We ran PBEsol+D3(BJ) calculations in GPAW 26.7.0 for 18 crystals that contain fluorine. The table shows the resulting minimum direct gap and mean nearest-neighbour distance.

```
crystal                   minimum direct gap (eV)  mean nearest-neighbour distance (Å)
HgF2 (fluorite)                              0.94                                 2.39
AgHF2 (R-3m)                                 1.37                                 1.46
InHF2 (P4/mmm)                               2.22                                 1.96
ClF3 (Cmc2_1)                                2.82                                 1.70
NaBiF6 (R-3)                                 3.24                                 2.04
BaIF (P4/nmm)                                3.64                                 2.94
NaInF4 (R-3m)                                4.45                                 2.17
BaBrF (P4/nmm)                               4.62                                 2.85
BaClF (P4/nmm)                               5.17                                 2.78
NaSbF6 (R-3)                                 5.35                                 1.94
KF (rock salt)                               6.39                                 2.61
NaF (rock salt)                              6.41                                 2.28
MgF2 (rutile)                                6.98                                 1.97
SrF2 (fluorite)                              7.08                                 2.48
NaHF2 (R-3m)                                 7.18                                 1.43
KMgF3 (cubic perovskite)                     7.63                                 2.14
LiHF2 (R-3m)                                 8.33                                 1.36
LiF (rock salt)                              9.09                                 2.00
```

- The minimum direct gap ranges from 0.94 eV for HgF2 to 9.09 eV for LiF.
- We see no clear pattern between minimum direct gap and mean nearest-neighbour distance in this set.
- The minimum direct gap decreases steadily along LiF 9.09 eV, NaF 6.41 eV, KF 6.39 eV.